**Calculated volume per atom and density of crystals of space group Pm-3m**

Each of the 13 crystals of space group Pm-3m below is given with its volume per atom and density. These were calculated with revPBE in the unnamed plane-wave code.

```
crystal  volume per atom (Å³)  density (g/cm³)
Os                       16.9            18.71
Au                       21.3            15.39
Hf                       25.4            11.66
Bi                       36.0             9.65
Pd                       18.3             9.65
Cr                       13.0             6.63
Te                       33.5             6.33
Ge                       20.3             5.93
Zn                       18.9             5.75
V                        14.9             5.66
Al                       20.5             2.19
Be                       10.5             1.43
Rb                      107.8             1.32
```

At 107.8 Å³, the volume per atom of Rb is the largest here. The volume per atom of Be, 10.5 Å³, is the smallest. Knowing the density of a crystal here says little about its volume per atom. To get the density, divide the mean atomic mass in u by the volume per atom in Å³. Then multiply by 1.6605. The result is in g/cm³. With revPBE, volumes usually come out slightly too large. The densities are therefore slightly too low.